Mean nearest-neighbour distance and density across a set of crystals that contain molybdenum

Calculated with PET-OMat-S in UPET, the mean nearest-neighbour distance and density of 18 crystals that contain molybdenum are collected in the table below. The column of mean atomic mass needs no calculation, since it follows from the formula.

```
crystal               mean nearest-neighbour distance (Å)  mean atomic mass (u)  density (g/cm³)
Li2TiMoO6 (Pmm2)                                   1.8198                    25              3.4
CsFeMo2O8 (P-3m1)                                  1.9118                    42              3.6
Mg2CrMoN4 (P-6m2)                                  2.0861                    32              5.7
Ta2NbWMo2C3N3 (Cm)                                 2.1742                    76             11.9
HfMoN2 (P-3m1)                                     2.2343                    76             11.4
HfNi2MoSi8 (P2/m)                                  2.3807                    51              5.6
Mo6SnS8 (R-3)                                      2.4365                    63              5.6
Ti2Fe8WMo (P3m1)                                   2.4559                    69              9.3
Co3Mo (P6_3/mmc)                                   2.4925                    68              9.9
NbMoAs2 (Imm2)                                     2.5898                    85              8.2
Nb3AlRhMo3 (Pmm2)                                  2.5998                    87              8.8
TaWMo2Si8 (Pmmm)                                   2.6245                    65              7.8
Al2Mo (antifluorite)                               2.6309                    50              4.4
TiAl4Mo (F222)                                     2.6938                    42              4.4
Al5Mo3 (P4/mmm)                                    2.6961                    53              5.7
Zn6Mo (Fm-3m)                                      2.7289                    70              7.1
WMo3 (Immm)                                        2.7416                   118             12.3
TaNbW5Mo (R3m)                                     2.7505                   161             16.1
```

Of all entries, TaNbW5Mo shows the highest density and Li2TiMoO6 the lowest, with 16.1 g/cm³ and 3.4 g/cm³ respectively. In general, a higher mean atomic mass goes with a higher density in this table. Compare NbMoAs2 and Co3Mo. Although the mean atomic mass of NbMoAs2 is higher (85 u against 68 u), its density (8.2 g/cm³) is lower than the 9.9 g/cm³ of Co3Mo. Although its atoms are heavier, NbMoAs2 is the less dense of the two because they take up more room, with a volume per atom of 17.06 Å³ against 11.44 Å³ for Co3Mo. Likewise, Al2Mo has a higher mean atomic mass than Mg2CrMoN4 (50 u and 32 u, respectively), but the density of Al2Mo is lower, at 4.4 g/cm³ against 5.7 g/cm³. Compared with Mg2CrMoN4, Al2Mo has heavier atoms but a lower density, since they take up more room (18.69 Å³ against 9.28 Å³ per atom). On average, the density is 11.5 g/cm³ for the 5 crystals that contain tungsten and 6.4 g/cm³ for the rest.

These results do not show whether each crystal can be made. Some are known only on paper.